This memo covers 16 crystals that contain aluminium. For each, density, volume per atom and minimum direct gap were calculated with PBEsol+U, using VASP.

```
crystal,density (g/cm³),volume per atom (Å³),minimum direct gap (eV)
AlCuO2 (P6_3/mmc),5.1,9.88,3.3
LuScAl2O6 (P4/mmm),6.4,9.53,2.1
ScAlBi2O6 (P4/mmm),8.3,11.72,1.2
AlCuAsCl (R3m),3.9,21.29,1.4
ScZnAlO4 (R3m),4.5,10.61,3.7
BaZrAl2O6 (R32),5.9,10.74,3.1
AlInCu2O4 (C2/m),5.9,11.72,1.7
AlGaCu2Te4 (I-4),5.7,26.90,0.9
BaHfAl2O6 (R32),7.2,10.69,3.2
AlGaCu2Se4 (I-4),5.2,21.45,0.9
AlGaCu2O4 (C2/m),5.8,10.37,2.2
LuAl2BiO6 (P4/mmm),8.8,10.09,3.0
ZnAl2Se4 (I-42m),4.4,23.32,2.1
AlGaCu2S4 (I-4),4.0,18.20,1.7
ScAlCu2O4 (C2/m),4.9,11.21,2.7
ZnAlPSe (R3m),4.0,21.12,2.2
```

AlGaCu2Te4 has the largest volume per atom in the table, at 26.90 Å³. LuScAl2O6 has the smallest, at 9.53 Å³. Sorting by volume per atom roughly reverses the order by minimum direct gap. A larger volume per atom mostly means a smaller minimum direct gap. An exception: BaZrAl2O6 has a larger volume per atom than LuScAl2O6 (10.74 Å³, 9.53 Å³), but a larger minimum direct gap (3.1 eV, 2.1 eV).

Some of these crystals exist only on paper. Calculations like these do not show which ones can be made.